In the following table you will find 10 point defects in crystals that contain oxygen together with their maximum gap near the Fermi level and maximum atomic spin moment. All of these numbers were calculated with PBEsol+D3(BJ) in SIESTA 5.4.2. The crystal structures used here had already been relaxed with r2SCAN.

```
crystal	crystal structure	defect	max. gap near the Fermi level (eV)	max. spin moment of an atom (μB)
SrO	rock salt	Si-doped, cell of 32 atoms	0.953	1.005
GeSn3O8	Pmmm	N-doped, cell of 24 atoms	0.471	0.737
Ga2O3	Ia-3	Ga vacancy (site 1 of 2), cell of 39 atoms	2.050	0.599
SnO2	–	4.17% P, sheet	1.664	0.596
MgZn2CdO4	R3m	Cd vacancy, cell of 31 atoms	0.708	0.526
Na2Zn2O3	P2_1/c	Zn vacancy, cell of 27 atoms	1.510	0.325
Mg4ZnO5	R-3m	Zn vacancy, cell of 39 atoms	3.764	0.236
Li14P2N6O3	P-3	Li vacancy (9-fold site), cell of 24 atoms	3.831	0.199
AlGa2InO6	R3	Hg-doped, cell of 40 atoms	1.583	0.168
KAlSiO4	P31c	In-doped, cell of 42 atoms	4.044	0.157
```

The largest maximum atomic spin moment in the table belongs to Si-doped SrO, at 1.005 μB, and the smallest to In-doped KAlSiO4, at 0.157 μB. On the whole, the maximum atomic spin moment is smaller where the maximum gap near the Fermi level is larger, though not in every case. The Ga vacancy in Ga2O3 and the Zn vacancy in Na2Zn2O3 go against this: with 2.050 eV against 1.510 eV, the Ga vacancy in Ga2O3 has the larger maximum gap near the Fermi level, while its maximum atomic spin moment (0.599 μB) is larger than that of the Zn vacancy in Na2Zn2O3 (0.325 μB).